## Table of Debye temperature, Poisson's ratio and mean nearest-neighbour distance: crystals of space group P31m

The table lists 12 crystals of space group P31m with their Debye temperature, Poisson's ratio and mean nearest-neighbour distance, all calculated with MACE-MPA-0 in MACE.

```
crystal        elastic Debye temperature (K)  Poisson's ratio  mean nearest-neighbour distance (Å)
TiOsAs                                   352            0.335                                2.555
Na2LiGa3Se3S3                            241            0.328                                2.599
SiGe8Sn3                                 276            0.285                                2.521
Mg3Zn2CdSe6                              238            0.325                                2.548
Mg6Te5Se                                 198            0.338                                2.727
Mg2Zn3CdO6                               382            0.360                                2.005
Eu3Zn6As5P                               263            0.280                                2.625
Al3B3Sb2PN3                              445            0.292                                1.815
MgZn3Cd2O6                               327            0.372                                2.022
Mg3Si2GeP3N3                             498            0.315                                1.955
NaLi2Ga3Se3S3                            275            0.307                                2.583
Si9GeSn2                                 393            0.285                                2.418
```

Sorting by mean nearest-neighbour distance roughly sorts by Debye temperature as well, but in the opposite direction. TiOsAs and SiGe8Sn3 go the other way. Although the mean nearest-neighbour distance of TiOsAs is larger (2.555 Å versus 2.521 Å), its Debye temperature of 352 K is higher than the 276 K found for SiGe8Sn3. The mean nearest-neighbour distance ranges from 1.815 Å for Al3B3Sb2PN3 up to 2.727 Å for Mg6Te5Se.

These calculations say nothing about whether each crystal can be made, and some of them exist only on paper.